**Volume per atom, density, formation energy and band gap of crystals of three elements**

Here we look at 8 crystals of three elements. For each one, PBE calculations in VASP 6.6.1 gave the volume per atom, density, formation energy and band gap shown in the table.

| crystal | volume per atom (Å³) | density (g/cm³) | formation energy (eV/atom) | band gap (eV) |
|---|---|---|---|---|
| MgWO4 (P2/c) | 11.30 | 6.7 | -2.4463 | 3.32 |
| Si3SnO8 (P-4) | 16.82 | 2.7 | -2.4116 | 3.77 |
| Sc4Se3O3 (R32) | 17.50 | 4.4 | -2.3117 | 0.60 |
| GeSn5O6 (Cm) | 18.29 | 5.8 | -1.2487 | 0.61 |
| Ni2CuO4 (spinel) | 9.87 | 5.9 | -0.7909 | 0.00 |
| NbMoSe4 (Cmmm) | 22.64 | 6.2 | -0.4370 | 0.00 |
| Ni3PdGe4 (P2_1/m) | 14.48 | 8.2 | -0.3263 | 0.00 |
| Sn2CN4 (Pm) | 13.13 | 5.5 | 0.7464 | 0.15 |

There is a clear tendency in the table. Crystals whose formation energy is higher usually have a band gap that is smaller. Ni2CuO4 and Sn2CN4 break the rule: Sn2CN4 has a higher formation energy (0.7464 eV/atom against -0.7909 eV/atom) and still a larger band gap (0.15 eV against 0.00 eV). The 5 crystals that contain oxygen have a mean band gap of 1.66 eV, the others one of 0.05 eV.